## Band gap and mean nearest-neighbour distance for a set of crystals of space group P4mm that contain selenium

For 8 crystals of space group P4mm that contain selenium, the band gap and mean nearest-neighbour distance were calculated with r2SCAN using VASP 6.6.1. The results are given below. Unlike the other columns, the mean atomic mass follows directly from the formula.

| crystal | band gap (eV) | mean nearest-neighbour distance (Å) | mean atomic mass (u) |
|---|---|---|---|
| WMoSe6 | 0.00 | 2.3369 | 94 |
| BaTiSe3 | 0.00 | 2.6654 | 84 |
| Li2Cu2TeSe | 1.19 | 2.6161 | 58 |
| K2Cu2TeSe | 0.93 | 2.8615 | 69 |
| Na2Cu2TeSe | 0.75 | 2.7331 | 63 |
| Rb2Cu2TeSe | 0.82 | 2.9123 | 84 |
| Hg3Pb3Se4S2 | 0.00 | 2.8027 | 134 |
| Sr2Cu2SeSF2 | 1.91 | 2.4466 | 56 |

In most cases, a larger band gap goes with a lower mean atomic mass. K2Cu2TeSe and Na2Cu2TeSe run against this tendency: K2Cu2TeSe has the larger band gap (0.93 eV against 0.75 eV), yet its mean atomic mass is higher (69 u against 63 u).